# Band gaps of crystals of space group P4/m

The values in the table were obtained from PBE calculations in FLEUR MaX-R8.1 and cover the band gaps of 7 crystals of space group P4/m. Structural relaxation had been carried out earlier with PBEsol, and the relaxed structures were used as given. The column for mean atomic mass was filled in from the formulas, not from the calculations.

```
crystal,band gap (eV),mean atomic mass (u)
Sr2HfSnO6,3.62,57
Sr4Zr2HfTiO12,2.83,48
Sr2HfTiO6,2.50,50
Li2WPbO6,0.26,50
Al5CoRh4,0.00,61
Ta2In3,0.00,141
LaYB4C4,0.00,32
```

Comparing the mean atomic mass with the band gap gave no clear pattern for the crystals in the table. A mean band gap of 2.98 eV was found for the 3 crystals that contain strontium, and one of 0.07 eV for all others. The band gaps came from PBE, which usually gives values below those measured.